### Results for crystals of space group Pm that contain sulfur: lattice parameter b and mean nearest-neighbour distance

Using VASP 6.6.1 with optB86b-vdW, I calculated the lattice parameter b and mean nearest-neighbour distance of 9 crystals of space group Pm that contain sulfur, and these are the values.

| crystal | b (Å) | mean nearest-neighbour distance (Å) |
|---|---|---|
| Pb4TeSeS2 | 4.3325 | 2.9075 |
| Sn4TeSeS2 | 4.1563 | 2.7133 |
| Ge4TeSeS2 | 3.8827 | 2.5468 |
| PtSnSe2S2 | 3.7289 | 2.4911 |
| Zn3HgTeSe2S | 4.1147 | 2.4808 |
| Zn3GeTeSe2S | 4.0058 | 2.4663 |
| MgZn3TeSe2S | 4.0852 | 2.4641 |
| Ge4TeSeSO | 3.7157 | 2.3759 |
| ZrTiS6 | 3.5128 | 2.3040 |

- In general, where the mean nearest-neighbour distance is larger, the lattice parameter b tends to be larger too.
- One exception is PtSnSe2S2: its mean nearest-neighbour distance is larger than that of MgZn3TeSe2S (2.4911 Å against 2.4641 Å), yet its lattice parameter b is smaller (3.7289 Å against 4.0852 Å).
- Ge4TeSeS2 and Zn3HgTeSe2S are a further exception: Ge4TeSeS2 has the larger mean nearest-neighbour distance (2.5468 Å against 2.4808 Å), yet its lattice parameter b is smaller than that of Zn3HgTeSe2S (3.8827 Å against 4.1147 Å).
- Of all entries, Pb4TeSeS2 shows the largest mean nearest-neighbour distance, at 2.9075 Å, while the smallest mean nearest-neighbour distance belongs to ZrTiS6, at 2.3040 Å.

Calculations of this kind leave open whether all of these crystals can be made. Some have only been proposed on paper.